This table collects calculated values for 6 lanthanum-doped crystals. The properties shown are distance to the site's neighbours and change in volume per atom, and every value comes from PET-MAD-S 1.6+D3(BJ) calculations in UPET 0.3.1.

| crystal | crystal structure | defect | mean distance to neighbours (Å) | change in volume (%) |
|---|---|---|---|---|
| HfSnS4 | P2/m | La-doped, +1.5% biaxial strain in the (100) plane, cell of 24 atoms | 2.834 | 1.2 |
| YAlO3 | Imma | La-doped, cell of 40 atoms | 2.431 | 1.0 |
| BaLiF3 | cubic perovskite | La-doped, cell of 40 atoms | 2.668 | -1.4 |
| HfS2 | CdI2 type | La-doped, cell of 27 atoms | 2.841 | 1.9 |
| ThPtSn | half-Heusler | La-doped, cell of 24 atoms | 2.987 | 0.3 |
| Ba2SrZr3O9 | P4/mmm | La-doped, cell of 30 atoms | 2.879 | -0.6 |

It is natural to ask whether the change in volume per atom and the distance to the site's neighbours are linked. For the crystals in this table, there is no clear sign that they are.